The table lists maximum atomic spin moment and maximum gap near the Fermi level for 10 point defects in crystals that contain oxygen. All values were calculated with PBEsol+D3 in SIESTA 5.4.2. The crystal structures come from an earlier relaxation with PBE.

\begin{tabular}{lrrrr}
\hline
crystal & crystal structure & defect & max. spin moment of an atom (μB) & max. gap near the Fermi level (eV) \\
\hline
Ca4Al6SO12 & I-43m & Al vacancy, cell of 45 atoms & 0.6 & 3.4 \\
K3CO3F & R-3c & F vacancy, cell of 31 atoms & 0.1 & 2.6 \\
MgZn3O4 & Pm-3m & F interstitial, cell of 33 atoms & 0.5 & 0.9 \\
Al3BiO6 & R3 & Ge-doped, cell of 40 atoms & 0.3 & 1.5 \\
Al3GaO6 & Cm & Al vacancy (site 3 of 3), cell of 29 atoms & 0.6 & 3.6 \\
GeO2 & P3\_121 & Ge vacancy, cell of 26 atoms & 1.0 & 1.3 \\
ZnO & wurtzite & N-doped, cell of 36 atoms & 0.4 & 0.7 \\
SnSiO4 & P-42\_1m & Si vacancy, cell of 23 atoms & 0.6 & 1.7 \\
ZnGeO3 & R-3 & In-doped, cell of 40 atoms & 0.1 & 1.8 \\
CsAlO2 & Fd-3m & Sn-doped, cell of 32 atoms & 0.3 & 1.9 \\
\hline
\end{tabular}

In this table, maximum gap near the Fermi level and maximum atomic spin moment show no clear relation.